## Calculated values of density and band gap for crystals that contain oxygen

Calculations with r2SCAN in the unnamed code supply the density and band gap of 18 crystals that contain oxygen, and the table collects the results. The mean atomic mass given in the table is not a result of the calculations but follows directly from the chemical formula.

| crystal | structure | density (g/cm³) | band gap (eV) | mean atomic mass (u) |
|---|---|---|---|---|
| PbO | rock salt | 10.45 | 0.00 | 112 |
| WO2 | P4_2/mnm | 10.86 | 0.00 | 72 |
| Y3ScO | Pm-3m | 4.70 | 0.00 | 66 |
| SrNb2PbO6 | P4/mmm | 7.22 | 0.00 | 58 |
| HfCu2GeO4 | P-3m1 | 6.77 | 0.00 | 55 |
| Zr2HfSnS2O6 | Fmm2 | 5.98 | 2.50 | 53 |
| BaSrZrSnO6 | P4/nmm | 6.24 | 5.03 | 53 |
| Sr2TiRuO6 | Fm-3m | 5.81 | 0.00 | 42 |
| BaNb6O16 | Amm2 | 5.21 | 2.12 | 41 |
| TiAl2BiO6 | R32 | 6.70 | 0.00 | 41 |
| La2YAl3O9 | P4/mmm | 6.20 | 3.76 | 39 |
| V3IrO8 | C2/m | 6.58 | 0.00 | 39 |
| Zn4SiSnO8 | I-4 | 5.16 | 2.36 | 38 |
| AlInO3 | R3m | 5.80 | 2.91 | 38 |
| V2NO | P4/mmm | 6.22 | 0.00 | 33 |
| ZrSiO4 | P4/nbm | 5.20 | 3.83 | 31 |
| Mg2VO3 | C2/m | 4.31 | 1.58 | 25 |
| Sc2P3H3O9 | P6_3/m | 2.34 | 5.33 | 19 |

On the whole, the density and the mean atomic mass rise together: where the density is higher, the mean atomic mass is mostly higher too, with some exceptions. Compare V3IrO8 with Y3ScO: V3IrO8 has the higher density, 6.58 g/cm³ against 4.70 g/cm³, while its mean atomic mass of 39 u is lower than the 66 u of Y3ScO. Although the atoms of Y3ScO are heavier than those of V3IrO8, Y3ScO has the lower density. What decides the matter is the volume per atom, which is 23.179 Å³ for Y3ScO and 9.952 Å³ for V3IrO8. Because density is the mean atomic mass divided by this volume, the roomier arrangement wins out. Of all the crystals in the table, WO2 has the highest density, at 10.86 g/cm³, whereas Sc2P3H3O9 has the lowest density, at 2.34 g/cm³.